**Films with (11-20) faces that contain sulfur: band gap and mean nearest-neighbour distance**

The table below holds the band gap and mean nearest-neighbour distance for 10 films with (11-20) faces that contain sulfur. All values are computed with PBE in GPAW 26.7.0.

| crystal | crystal structure | film | band gap (eV) | mean nearest-neighbour distance (Å) |
|---|---|---|---|---|
| Al2CS(11-20) | R3m | 8.6 Å | 0.624 | 2.017 |
| CrCuS2(11-20) | R3m | 5.3 Å | 0.000 | 2.263 |
| Al4P2S3(11-20) | P-6m2 | 15.1 Å | 0.000 | 2.305 |
| Zn2SeS(11-20) | R3m | 7.9 Å | 2.116 | 2.336 |
| ZnHgSeS(11-20) | P3m1 | 6.2 Å | 1.628 | 2.387 |
| ZnCd2S3(11-20) | P3m1 | 8.1 Å | 1.834 | 2.405 |
| CdSnS3(11-20) | R-3 | 6.6 Å | 1.525 | 2.484 |
| CdS(11-20) | wurtzite | 10.5 Å | 1.707 | 2.514 |
| KTiS2(11-20) | R-3m | 7.3 Å | 0.000 | 2.571 |
| ZrS(11-20) | WC type | 6.9 Å | 0.000 | 2.580 |

Across this table, the mean nearest-neighbour distance shows no clear dependence on the band gap. Of all the crystals here, ZrS(11-20) has the largest mean nearest-neighbour distance (2.580 Å) and Al2CS(11-20) the smallest mean nearest-neighbour distance (2.017 Å).